## Calculated density and mean nearest-neighbour distance for crystals that contain carbon

For 8 crystals that contain carbon the table gives density and mean nearest-neighbour distance. The numbers were calculated with PBEsol, run in GPAW. Mean atomic mass is read off the composition, so it is not a result of the runs.

```
crystal      structure  density (g/cm³)  mean nearest-neighbour distance (Å)  mean atomic mass (u)
Zr3AlC2       P6_3/mmc            5.768                                 2.39                  54.1
Ti3Al2Mo3C4      P-3m1            6.009                                 2.21                  44.5
SiGeSnPb2C3         P1            7.790                                 2.10                  83.7
HfTiC2           P-6m2            9.428                                 2.17                  62.6
HfNbCN             R3m           10.939                                 2.23                  74.4
TaMoCN              Cm           12.034                                 2.17                  75.7
Hf2C         CdI2 type           12.645                                 2.26                 123.0
HfTa2W2MoC6         Pm           13.830                                 2.17                  89.7
```

The density spans from Zr3AlC2, at 5.768 g/cm³, to HfTa2W2MoC6, at 13.830 g/cm³. As the density goes up, the mean atomic mass mostly goes up with it.

Compare HfNbCN and SiGeSnPb2C3. The density of HfNbCN is higher (10.939 g/cm³ against 7.790 g/cm³), but its mean atomic mass is lower (74.4 u against 83.7 u). Take the ratio that defines density, mean atomic mass over volume per atom. SiGeSnPb2C3 has the heavier atoms, but its volume per atom is 17.85 Å³, against 11.29 Å³ for HfNbCN. That is why SiGeSnPb2C3 comes out as the less dense crystal. For the 4 crystals that contain hafnium, the mean density comes to 11.710 g/cm³. The others average 7.900 g/cm³.